Results for crystals with the rock-salt structure that contain sulfur: Grüneisen parameter, elastic constant C44, longitudinal speed of sound and Poisson's ratio

The table lists the Grüneisen parameter, elastic constant C44, longitudinal speed of sound and Poisson's ratio of 6 crystals with the rock-salt structure that contain sulfur, calculated with LDA in Quantum ESPRESSO 7.5.

| crystal | Grüneisen parameter at 300 K | C44 (GPa) | longitudinal speed of sound (km/s) | Poisson's ratio |
|---|---|---|---|---|
| MgS | 1.621 | 57 | 7.62 | 0.2158 |
| ScS | 1.813 | 37 | 7.26 | 0.2766 |
| CaS | 1.435 | 35 | 6.79 | 0.2263 |
| YS | 1.742 | 26 | 6.00 | 0.2951 |
| SrS | 1.414 | 27 | 5.29 | 0.2389 |
| BaS | 1.392 | 18 | 4.40 | 0.2712 |

There is a general trend in the table. When the Grüneisen parameter is larger, the longitudinal speed of sound is in most cases higher as well. An exception can be seen in ScS and MgS. With a Grüneisen parameter of 1.813 against 1.621, ScS has the larger Grüneisen parameter, and still its longitudinal speed of sound is lower: 7.26 km/s against 7.62 km/s for MgS. The Grüneisen parameter ranges from 1.392 for BaS to 1.813 for ScS.